Density of states near the Fermi level, work function and surface energy for a set of films that contain germanium

Below are calculated values of density of states near the Fermi level, work function and surface energy for 10 films that contain germanium. The calculations used PBE in CP2K 2026.2.

| crystal | crystal structure | film | DOS within 0.2 eV of the Fermi level (states/eV per atom) | work function (eV) | surface energy (J/m²) |
|---|---|---|---|---|---|
| TiPtSiGe(010) | Pmc2_1 | 19.6 Å | 0.66 | 4.8 | 1.384 |
| CoNiGe2(010) | Pmc2_1 | 5.9 Å | 0.48 | 4.4 | 1.834 |
| LuNi2Ge2(100) | I4/mmm | 6.0 Å | 0.67 | 4.1 | 1.508 |
| TiNbGe2(010) | Cmmm | 4.8 Å | 0.70 | 3.9 | 0.948 |
| NiPdSiGe(110) | Pmm2 | 9.3 Å | 0.27 | 4.5 | 0.718 |
| LaCu2Ge2(100) | I4/mmm | 6.4 Å | 0.56 | 3.9 | 1.263 |
| CoAuGe2(100) | Pmn2_1 | 5.5 Å | 0.60 | 4.5 | 0.984 |
| Ti2SiGe(110) | P2/m | 9.1 Å | 0.75 | 4.5 | 1.209 |
| MoSiGe(001) | Cmcm | 11.6 Å | 0.58 | 4.2 | 1.864 |
| PtIrSiGe(010) | P2_1/m | 3.7 Å | 0.48 | 4.7 | 1.141 |

In this set, the work function does not follow the density of states near the Fermi level in any clear way. The highest density of states near the Fermi level here is 0.75 states/eV per atom, for Ti2SiGe(110). The lowest is 0.27 states/eV per atom, for NiPdSiGe(110).